Elastic constant C33, elastic constant C13 and Poisson's ratio across crystals of space group I-4

We calculate the elastic constant C33, elastic constant C13 and Poisson's ratio of 14 crystals of space group I-4 with SevenNet-l3i5, running SevenNet 0.13.0, and collect the results in this table. The formula alone fixes the mean atomic mass, so this column is not a calculated result.

\begin{tabular}{lrrrr}
\hline
crystal & mean atomic mass (u) & C33 (GPa) & C13 (GPa) & Poisson's ratio \\
\hline
ScSbO4 & 38.5 & 32 & 15.8 & 0.278 \\
Mg4ScNbO8 & 25.9 & 111 & 72.0 & 0.344 \\
Zn4SiGeO8 & 35.0 & 165 & 107.3 & 0.350 \\
GaInCdSe4 & 87.5 & 43 & 23.6 & 0.278 \\
YNbGe2O8 & 37.9 & 239 & 124.0 & 0.345 \\
Mg4NbInO8 & 30.9 & 103 & 69.6 & 0.341 \\
AlGaCdTe4 & 102.8 & 42 & 21.1 & 0.258 \\
SrCaW2O8 & 51.9 & 95 & 40.5 & 0.323 \\
MgHg4Te4Se & 141.6 & 45 & 31.3 & 0.348 \\
SrCaWMoO8 & 44.6 & 96 & 42.5 & 0.317 \\
MgBeGe2As4 & 59.8 & 83 & 47.6 & 0.346 \\
SrCaMo2O8 & 37.3 & 96 & 44.1 & 0.314 \\
MgBePb2As4 & 93.4 & 73 & 45.3 & 0.390 \\
SiGePb2O8 & 53.6 & 93 & 77.1 & 0.385 \\
\hline
\end{tabular}

AlGaCdTe4 shows the lowest Poisson's ratio (0.258), while MgBePb2As4 shows the highest (0.390). Crystals with a higher elastic constant C13 mostly have a higher Poisson's ratio as well. YNbGe2O8 breaks the pattern relative to MgBePb2As4. Its elastic constant C13 is higher (124.0 GPa against 45.3 GPa), while its Poisson's ratio is lower (0.345 against 0.390). For the 4 crystals that contain germanium, the Poisson's ratio averages 0.356, compared with 0.319 for the rest.